# Crystals of space group Imm2 that contain sulfur: volume per atom, density and formation energy

The table below covers 9 crystals of space group Imm2 that contain sulfur. The volume per atom, density and formation energy in it were calculated with PET-OMAD-S, using UPET 0.3.1. Keep in mind that the mean atomic mass comes from the formula, not from the calculations.

```
crystal	volume per atom (Å³)	mean atomic mass (u)	density (g/cm³)	formation energy (eV/atom)
Mg3SeS2	23.7	36.00	2.525	-1.347
ZnCd2SeS2	23.9	72.22	5.027	-0.647
MgCd2SeS2	25.1	65.37	4.323	-0.845
Zn3TeSeS	23.0	72.46	5.221	-0.598
TaNbCS	13.1	79.48	10.062	-0.757
Sc2GeTe2SeS	24.9	75.54	5.028	-1.007
Cd3TeSeS	28.8	95.98	5.527	-0.504
GaSbTeS2	29.5	76.64	4.321	-0.168
Hg3TeSeS	29.5	140.07	7.896	-0.159
```

For formation energy, the two ends are Hg3TeSeS at -0.159 eV/atom and Mg3SeS2 at -1.347 eV/atom. A crystal with a higher mean atomic mass here usually also has a higher formation energy, though it isn't a strict rule. If you compare TaNbCS with Zn3TeSeS, it goes against the trend. TaNbCS has the higher mean atomic mass (79.48 u against 72.46 u), and still its formation energy (-0.757 eV/atom) is lower than that of Zn3TeSeS (-0.598 eV/atom).